Table of c-axis product of resistivity and mean free path, lattice parameter c and volume per atom for crystals of the CdI2 type that contain carbon

Calculations with PBEsol in VASP 6.6.1 gave the c-axis product of resistivity and mean free path, lattice parameter c and volume per atom shown here. The table contains 6 crystals of the CdI2 type that contain carbon.

```
crystal,c-axis product of resistivity and mean free path (×10⁻¹⁶ Ω m²),c (Å),volume per atom (Å³)
V2C,21.561,4.481,10.59
Ti2C,26.293,4.876,12.95
Nb2C,19.680,4.947,13.79
Hf2C,25.455,5.269,16.04
Zr2C,32.045,5.397,16.91
Sc2C,36.639,5.627,17.59
```

The largest volume per atom in the table belongs to Sc2C, at 17.59 Å³. The smallest belongs to V2C, at 10.59 Å³. Ranking the crystals by lattice parameter c gives exactly the same list as ranking them by volume per atom. Consider the series Ti2C 12.95 Å³, Zr2C 16.91 Å³, Hf2C 16.04 Å³. One element moves down its group, but the volume per atom shows no steady trend.